# Crystals that contain selenium: bulk modulus and mean nearest-neighbour distance

We calculate the bulk modulus and mean nearest-neighbour distance of 9 crystals that contain selenium. We use PBEsol+D3(BJ) and run the calculations in VASP 6.6.1. The table below shows the results. The mean atomic mass is not a calculated result. It follows from the formula alone.

```
crystal,structure,bulk modulus (GPa),mean atomic mass (u),mean nearest-neighbour distance (Å)
HgSe,wurtzite,56.4,139.78,2.6314
InSe,P6_3/mmc,34.4,96.90,2.6254
MgCdHgSe3,P3m1,54.3,95.70,2.5823
InCuSeS,Pmm2,76.0,72.35,2.3434
InCuSe2,P-4m2,69.5,84.08,2.4261
CdSe,wurtzite,57.0,95.69,2.6087
ZnCd3Se4,P-43m,59.9,89.81,2.4983
Cd4TeSe2S,P-42m,56.2,95.91,2.5779
Ca3SeC,Pm-3m,51.0,42.24,2.6076
```

Crystals with a larger mean nearest-neighbour distance mostly have a lower bulk modulus. Ca3SeC has a mean nearest-neighbour distance of 2.6076 Å and a bulk modulus of 51.0 GPa. HgSe has a larger mean nearest-neighbour distance, 2.6314 Å. Its bulk modulus, 56.4 GPa, is nonetheless higher. This pair goes against the trend. InSe shows the lowest bulk modulus, 34.4 GPa. InCuSeS shows the highest, 76.0 GPa.